**Calculated electron affinity and mean nearest-neighbour distance of films that contain selenium**

Listed below are 8 films that contain selenium together with their electron affinity and mean nearest-neighbour distance, as calculated in VASP at the PBE level.

| crystal | crystal structure | film | electron affinity (eV) | mean nearest-neighbour distance (Å) |
|---|---|---|---|---|
| MgZn4Te4Se(100) | Imm2 | 6.5 Å | 3.86 | 2.603 |
| InCuSe2(100) | Pmn2_1 | 8.3 Å | 4.51 | 2.456 |
| InSb3Te4Se2(010) | Cm | 4.2 Å | 3.68 | 2.685 |
| Ca3Se2S(11-20) | P-6m2 | 6.1 Å | 2.61 | 2.769 |
| TlSe(101) | I4/mcm | 8.1 Å | 4.06 | 2.773 |
| Mg2SeS(11-20) | R3m | 6.2 Å | 3.20 | 2.436 |
| ZnBeSe2(110) | I-42d | 3.9 Å | 3.05 | 2.218 |
| ZnCdTeSe(11-20) | P3m1 | 6.5 Å | 3.86 | 2.537 |

Of the crystals listed, InCuSe2(100) has the largest electron affinity (4.51 eV) and Ca3Se2S(11-20) the smallest (2.61 eV). In this table there is no clear relation between the electron affinity and the mean nearest-neighbour distance.